Films with (110) faces compared by surface energy and mean nearest-neighbour distance

Using SevenNet-l3i5 in SevenNet 0.13.0, we computed the surface energy and mean nearest-neighbour distance of 13 films with (110) faces. The table summarizes what came out.

| crystal | crystal structure | film | surface energy (J/m²) | mean nearest-neighbour distance (Å) |
|---|---|---|---|---|
| ZnNi(110) | P4/mmm | 7.7 Å | 1.443 | 2.50 |
| ScTaFeCo(110) | P4mm | 8.7 Å | 1.401 | 2.48 |
| In2PN(110) | Pmc2_1 | 10.0 Å | 0.565 | 2.23 |
| TiCo(110) | CsCl type | 6.3 Å | 1.419 | 2.51 |
| Fe3Ni(110) | Fm-3m | 6.0 Å | 2.154 | 2.43 |
| FeCu3(110) | P4/mmm | 7.2 Å | 1.674 | 2.49 |
| NdB6(110) | Pm-3m | 8.7 Å | 2.245 | 1.86 |
| AlGaCo2(110) | P4/mmm | 4.1 Å | 1.572 | 2.44 |
| GaAgSe2(110) | I-42d | 8.4 Å | 0.282 | 2.45 |
| WSiGe(110) | I4mm | 9.2 Å | 1.572 | 2.57 |
| SiO2(110) | I-4 | 6.3 Å | 1.607 | 1.59 |
| In2Si2O7(110) | C2/m | 15.7 Å | 0.789 | 1.73 |
| Hf2NiRu(110) | Heusler | 4.5 Å | 1.047 | 2.54 |

Of the crystals listed, NdB6(110) has the highest surface energy (2.245 J/m²) and GaAgSe2(110) has the lowest surface energy (0.282 J/m²). Knowing the mean nearest-neighbour distance of a crystal in this set does not tell you much about its surface energy. Compare AlGaCo2(110) (mean nearest-neighbour distance 2.44 Å) with GaAgSe2(110) (mean nearest-neighbour distance 2.45 Å). The mean nearest-neighbour distance is nearly the same, yet the surface energy is 1.572 J/m² in one case and 0.282 J/m² in the other.